# Maximum atomic spin moment and gap between filled and empty levels of point defects in crystals that contain aluminium

8 point defects in crystals that contain aluminium listed. Their maximum atomic spin moment and gap between filled and empty levels were calculated with HSE06, run in the unnamed code. Structures were relaxed beforehand with a different method, r2SCAN.

```
crystal   crystal structure                                      defect  max. spin moment of an atom (μB)  gap between filled and empty levels (eV)
Al2AsP                 P3m1  Al vacancy (site 5 of 6), cell of 47 atoms                              0.17                                      0.00
Al2GaN3                P3m1                  Cd-doped, cell of 48 atoms                              0.25                                      0.00
Al5In3N8                 Pm   N vacancy (site 3 of 8), cell of 31 atoms                              0.04                                      0.00
AlGa3O6                  R3                  Hg-doped, cell of 40 atoms                              0.18                                      0.00
Al2Ru                  Fddd                                    12.5% Mn                              3.00                                      0.22
AlGaB4N6                 Cm                  Sn-doped, cell of 72 atoms                              0.19                                      1.15
MgAl2O4              spinel                  Ge-doped, cell of 56 atoms                              0.30                                      1.18
Al3BN4               Cmc2_1           Al interstitial, cell of 33 atoms                              0.16                                      1.31
```

In this table, gap between filled and empty levels does not track maximum atomic spin moment in any visible way.